Volume per atom and phonon-limited resistivity at 300 K of crystals that contain molybdenum

For 20 crystals that contain molybdenum the calculated volume per atom and phonon-limited resistivity at 300 K are given below. The calculations used r2SCAN and were run in the unnamed plane-wave code.

| crystal | volume per atom (Å³) | resistivity from phonons at 300 K (μΩ cm) |
|---|---|---|
| MoH2 (fluorite) | 7.1 | 22 |
| VMoN2 (P-6m2) | 9.3 | 17 |
| NbMoN2 (Pmm2) | 10.5 | 21 |
| Nb3MoN4 (Pmm2) | 10.5 | 29 |
| Nb2Mo2CN3 (P3m1) | 10.5 | 21 |
| Zr2Mo3N5 (P-6m2) | 10.9 | 48 |
| Ti2RuMoN2 (Imm2) | 11.6 | 39 |
| Mo2C (Pnnm) | 12.4 | 22 |
| NbMo2Si6 (C222) | 13.7 | 44 |
| Ru3Mo (P6_3/mmc) | 14.0 | 23 |
| Ru3Mo (Cu3Au type) | 14.0 | 12 |
| NiMo3 (Pm-3n) | 14.3 | 57 |
| TiTaMo4 (Cmmm) | 16.0 | 6 |
| TaWMo4 (Cmmm) | 16.0 | 6 |
| TaW5Mo2 (I4/mmm) | 16.0 | 5 |
| TaW2Mo (F-43m) | 16.2 | 5 |
| ZrMoSi (Fmmm) | 16.4 | 54 |
| TiTaAlMo (P4mm) | 16.4 | 36 |
| Nb5Mo3 (P4/mmm) | 17.0 | 7 |
| Ta5Mo (Cmmm) | 17.6 | 19 |

Among the 3 crystals that contain tungsten, the mean phonon-limited resistivity at 300 K is 5 μΩ cm, compared with 28 μΩ cm for the remaining ones. Sorting by phonon-limited resistivity at 300 K does not bring the volumes per atom into any recognisable order.